### Computed density and formation energy of crystals that contain copper

Calculations with PBEsol in VASP supply the density and formation energy of 20 crystals that contain copper, and the table collects the results.

```
crystal             density (g/cm³)  formation energy (eV/atom)
CuBiTe2 (R-3m)                  8.5                       -0.06
Al8Cu3Pt (C222)                 5.6                       -0.32
InCuSn (R-3m)                   7.8                       -0.03
InCu9Sn2 (P2)                   9.2                        0.04
Na2CuCl3 (P-3m1)                3.1                       -1.29
Fe2CoCu3Pt2 (Pmm2)             12.7                       -0.02
V3Cu (Pm-3n)                    7.1                        0.05
AlGaCu2O4 (Pc)                  5.3                       -1.59
Ti3Cu2 (I4/mmm)                 6.3                       -0.08
CoCuF8 (C2)                     3.9                       -1.28
In4CuPd (I422)                  8.9                       -0.23
Al4Ni3Cu2Ru (P3m1)              6.3                       -0.30
Cu5AuI6 (P3m1)                  6.5                       -0.23
ZrCu (P4/nmm)                   7.6                       -0.13
InCu9Sn2 (P-6m2)                8.6                        0.28
Al2Ni5Cu (I4/mmm)               7.7                       -0.43
Cu6Ag6Sn3Sb (Pmm2)              9.6                        0.04
LiGa2CuS4 (Aem2)                3.7                       -0.78
Cu8Se3S5 (P3m1)                 5.2                       -0.17
LiCu4Bi2P (P4/mmm)              7.2                        0.03
```

Of all the crystals in the table, Fe2CoCu3Pt2 has the highest density, at 12.7 g/cm³, whereas Na2CuCl3 has the lowest density, at 3.1 g/cm³. Crystals with a higher density tend to have a higher formation energy as well, although this is a tendency rather than a strict rule. Compare In4CuPd with V3Cu: In4CuPd has the higher density, 8.9 g/cm³ against 7.1 g/cm³, while its formation energy of -0.23 eV/atom is lower than the 0.05 eV/atom of V3Cu. A close similarity in density does not guarantee one in formation energy. AlGaCu2O4 (5.3 g/cm³) and Cu8Se3S5 (5.2 g/cm³) are a case in point, with a formation energy of -1.59 eV/atom and -0.17 eV/atom. The 4 crystals that contain tin have a mean density of 8.8 g/cm³, compared with 6.6 g/cm³ for the remaining ones. These calculations cannot tell us whether each of the crystals can be made, and some of them have so far existed only on paper.